The maximum atomic spin moment and formation energy of crystals that contain cobalt, as calculated

Below are the maximum atomic spin moment and formation energy of 10 crystals that contain cobalt, all calculated with PBE+U in VASP.

```
crystal	max. spin moment of an atom (μB)	formation energy (eV/atom)
AlInCo2O5 (P6_3/mmc)	2.70	-2.08
Zn2CoWO6 (R3)	2.73	-1.83
KLiCoF4 (P6_3)	2.75	-2.75
Mn2CoMoO6 (R3)	4.60	-1.87
Li5Mn2CoO8 (C2)	3.09	-2.06
Co3Cu2MoO8 (R-3m)	2.56	-1.34
Sr4Mg3CoF16 (Cm)	2.80	-3.84
Co2Re2O7 (R-3m)	2.78	-1.53
GdGa4Co (Cmcm)	6.91	-0.48
K3NaCo2F8 (P-3m1)	2.74	-2.69
```

As far as this table goes, knowing the formation energy tells you little about the maximum atomic spin moment.